This table holds mean nearest-neighbour distance, density and formation energy for 12 crystals of space group Amm2 that contain rhodium. The values come from r2SCAN calculations in the unnamed code. The mean atomic mass is not a calculated result but follows from the formula.

```
crystal	mean atomic mass (u)	mean nearest-neighbour distance (Å)	density (g/cm³)	formation energy (eV/atom)
Ag5RhMo2	104	2.6898	10.5	0.586
RhRu11	101	2.6322	12.4	-0.007
Ta2Cu5Rh	98	2.5523	12.1	0.017
TaCu5RhMo	87	2.5689	11.0	0.140
V2CrRh5	84	2.6255	10.3	-0.343
V3Rh5	83	2.6159	10.3	-0.396
Cu5RhMo2	77	2.5463	9.8	0.258
Co5RhMo2	74	2.5068	10.3	0.057
Ni5RhMo2	74	2.5127	10.1	-0.042
Al3CoRhRu	57	2.5082	7.5	-0.835
Al3NiCuRh	51	2.4496	6.5	-0.525
Rh3OsB8	49	1.9146	8.8	-0.137
```

As a rule, a larger mean nearest-neighbour distance goes with a higher mean atomic mass in this table. Compare V2CrRh5 and Ta2Cu5Rh: the mean nearest-neighbour distance is 2.6255 Å against 2.5523 Å, the mean atomic mass 84 u against 98 u, so V2CrRh5 combines a larger mean nearest-neighbour distance with a mean atomic mass that is lower. Ag5RhMo2 has the largest mean nearest-neighbour distance in the table (2.6898 Å), and Rh3OsB8 has the smallest (1.9146 Å).